### Calculated band gaps of crystals of space group C2/m that contain oxygen

I used GPAW 26.7.0 with PBE to calculate the band gaps for 9 crystals of space group C2/m that contain oxygen. The table gives the values I obtained. The crystal structures used here had already been relaxed with PBEsol. The column with the mean atomic mass only depends on the formula, so it is not a calculated result.

```
crystal    band gap (eV)  mean atomic mass (u)
HfTa3O8             0.00                  70.8
NaLiCO3             4.48                  15.0
InAsOF5             1.28                  37.6
InBiOF5             0.00                  54.3
InSbOF5             0.59                  43.4
ZnSiO3              2.90                  28.3
Li2NbBiO6           1.88                  41.2
TaAlO4              4.11                  45.3
InPOF5              2.87                  32.1
```

The crystals InPOF5 2.87 eV, InAsOF5 1.28 eV, InSbOF5 0.59 eV, InBiOF5 0.00 eV differ only in one element, which moves down a group. Along this series the band gap decreases every time. When I compared the mean atomic mass with the band gap, a higher mean atomic mass was most of the time linked to a smaller band gap.

I noticed at least one case that does not fit. With 45.3 u, the mean atomic mass of TaAlO4 is higher than the 37.6 u of InAsOF5, but the band gap of TaAlO4 is larger, at 4.11 eV against 1.28 eV. The mean band gap is 1.19 eV among the 4 crystals that contain indium and 2.67 eV among those that do not.

Not all of these crystals are necessarily possible to make, and calculations like mine cannot show which are. Some exist only on paper.